### Calculated volume per atom, density and formation energy for crystals that contain nitrogen

For 7 crystals that contain nitrogen, the volume per atom, density and formation energy were calculated with PBEsol using VASP 6.6.1. The values are given below. No calculation is needed for the mean atomic mass, which is fixed by the formula of each crystal.

| crystal | volume per atom (Å³) | mean atomic mass (u) | density (g/cm³) | formation energy (eV/atom) |
|---|---|---|---|---|
| TaVCN (P-6) | 10.49 | 64.48 | 10.21 | −0.660 |
| YScAl2N4 (P4mm) | 10.91 | 30.48 | 4.64 | −1.480 |
| Zr2Hf2NbN5 (Cm) | 11.35 | 70.24 | 10.27 | −1.838 |
| ScGaIn2N4 (I-4m2) | 11.55 | 50.04 | 7.20 | −0.419 |
| Y2AlInN4 (Pmm2) | 12.48 | 46.96 | 6.25 | −1.104 |
| Sc4AlGa3N8 (P3m1) | 12.65 | 33.00 | 4.33 | −1.254 |
| Cu2IN (P-6m2) | 17.76 | 67.00 | 6.27 | 0.750 |

The lowest density is obtained for Sc4AlGa3N8 (4.33 g/cm³) and the highest density for Zr2Hf2NbN5 (10.27 g/cm³). On the whole, mean atomic mass increases along with density: where the density is higher, the mean atomic mass is usually higher too. An exception is found for TaVCN and Cu2IN: TaVCN has the higher density of the two (10.21 g/cm³ against 6.27 g/cm³), yet its mean atomic mass is lower (64.48 u against 67.00 u). That Cu2IN is less dense than TaVCN despite its heavier atoms comes down to volume. Each atom of Cu2IN occupies 17.76 Å³, each atom of TaVCN only 10.49 Å³, and since density is mean atomic mass over volume per atom, this difference decides the result. Y2AlInN4 and Cu2IN have almost the same density (6.25 g/cm³ and 6.27 g/cm³), but clearly differ in mean atomic mass (46.96 u and 67.00 u). The mean density is 5.07 g/cm³ for the 3 crystals that contain aluminium and 8.49 g/cm³ for all others in the table.